**Table of outward shift of the neighbours and maximum gap near the Fermi level: point defects in crystals that contain oxygen**

This table holds outward shift of the neighbours and maximum gap near the Fermi level of 10 point defects in crystals that contain oxygen, all worked out by calculation in VASP with PBE.

\begin{tabular}{lrrrr}
\hline
crystal & crystal structure & defect & mean outward shift of neighbours (Å) & max. gap near the Fermi level (eV) \\
\hline
ScTaSi2O8 & I-4m2 & Ta vacancy, cell of 47 atoms & 0.20 & 3.17 \\
ScInO3 & R32 & Sc-on-In antisite, cell of 40 atoms & -0.06 & 2.93 \\
MgZnO2 & R-3m & Zn vacancy, cell of 27 atoms & 0.14 & 2.70 \\
HfGe2SnO8 & I-4 & Sn-on-Ge antisite (site 1 of 2), cell of 24 atoms & 0.17 & 2.26 \\
AlInO3 & R32 & In-on-Al antisite, cell of 40 atoms & 0.17 & 2.25 \\
YTaSi2O8 & I-4m2 & O vacancy (site 2 of 2), cell of 35 atoms & -0.22 & 1.57 \\
WO3 & P4/nmm & W vacancy, cell of 31 atoms & 0.06 & 1.49 \\
MgZn2O3 & P6\_3mc & O vacancy (next to 4 Zn), cell of 35 atoms & -0.21 & 1.37 \\
MgZn5O6 & R3 & O vacancy (site 1 of 4), cell of 23 atoms & -0.15 & 1.26 \\
Cu2O & Pn-3m & O vacancy, cell of 47 atoms & -0.33 & 0.74 \\
\hline
\end{tabular}

As a rule, though with exceptions, a crystal with a larger outward shift of the neighbours here also has a larger maximum gap near the Fermi level. The In-on-Al antisite in AlInO3 and the Sc-on-In antisite in ScInO3 are an exception. The outward shift of the neighbours of the In-on-Al antisite in AlInO3, 0.17 Å, exceeds that of the Sc-on-In antisite in ScInO3, −0.06 Å, yet the maximum gap near the Fermi level of the In-on-Al antisite in AlInO3 is smaller: 2.25 eV against 2.93 eV. The Ta vacancy in ScTaSi2O8 has the largest maximum gap near the Fermi level in the table, at 3.17 eV, and the O vacancy in Cu2O the smallest, at 0.74 eV.